# Films with (10-10) faces compared by electron affinity, mean nearest-neighbour distance and minimum direct gap

This table covers 13 films with (10-10) faces and gives electron affinity, mean nearest-neighbour distance and minimum direct gap for each. The values come from r2SCAN calculations run in VASP 6.6.1.

| crystal | crystal structure | film | electron affinity (eV) | mean nearest-neighbour distance (Å) | minimum direct gap (eV) |
|---|---|---|---|---|---|
| CsCdBr3(10-10) | P6_3/mmc | 6.6 Å | 2.160 | 2.96 | 3.894 |
| InSb(10-10) | wurtzite | 11.9 Å | 3.917 | 2.81 | 0.830 |
| CsICl2(10-10) | R-3m | 5.4 Å | 3.684 | 2.80 | 2.408 |
| HgTe(10-10) | wurtzite | 12.0 Å | 4.472 | 2.80 | 0.618 |
| MgTe(10-10) | wurtzite | 4.0 Å | 2.563 | 2.72 | 3.522 |
| Mg3Zn2CdTe6(10-10) | P31m | 6.7 Å | 3.146 | 2.66 | 2.868 |
| Cd3TeSe2(10-10) | P6_3mc | 3.8 Å | 3.657 | 2.62 | 1.896 |
| CdSe(10-10) | wurtzite | 3.7 Å | 3.709 | 2.58 | 2.121 |
| Mg3Se2S(10-10) | P-3m1 | 9.8 Å | 3.438 | 2.50 | 1.092 |
| CdS(10-10) | wurtzite | 10.7 Å | 4.320 | 2.49 | 1.866 |
| Ga6SbAs5(10-10) | P31m | 12.1 Å | 3.842 | 2.45 | 1.389 |
| AlN(10-10) | P6_3/mmc | 17.2 Å | 2.374 | 1.89 | 2.331 |
| ScAl2GaO6(10-10) | P-3m1 | 10.9 Å | 3.243 | 1.87 | 3.016 |

HgTe(10-10) has the largest electron affinity in the table, 4.472 eV. CsCdBr3(10-10) has the smallest electron affinity, 2.160 eV. Crystals with a larger electron affinity tend to have a smaller minimum direct gap. One exception is CdSe(10-10). Its electron affinity is larger than that of Mg3Se2S(10-10), 3.709 eV against 3.438 eV. Yet its minimum direct gap is larger, 2.121 eV against 1.092 eV.